I calculated the formation energy, density and net spin moment per atom of 7 crystals that contain titanium with PBEsol, using VASP, and the values are collected in the table below.

```
crystal	structure	formation energy (eV/atom)	density (g/cm³)	net moment per atom (μB)
SrTi3O6	R32	-2.9584	4.87	0.198
Ca2TiRuO6	P4/mmm	-2.5412	4.74	0.032
ZrTi2CrN4	P2/m	-1.5393	6.28	0.170
TiFe2BiO6	C2/m	-1.4515	6.42	0.412
HfTi2VSe8	P2/m	-0.9390	6.32	0.089
TiNbCo4	Pmma	-0.2738	8.73	0.081
TiAu2CO	Amm2	0.2853	10.41	0.015
```

There is a loose tendency for crystals with a higher density to have a higher formation energy too. Compare SrTi3O6 with Ca2TiRuO6. The density of SrTi3O6 is 4.87 g/cm³, that of Ca2TiRuO6 4.74 g/cm³, but the formation energy of SrTi3O6, -2.9584 eV/atom, is lower than that of Ca2TiRuO6, -2.5412 eV/atom. I get the highest formation energy for TiAu2CO (0.2853 eV/atom) and the lowest formation energy for SrTi3O6 (-2.9584 eV/atom).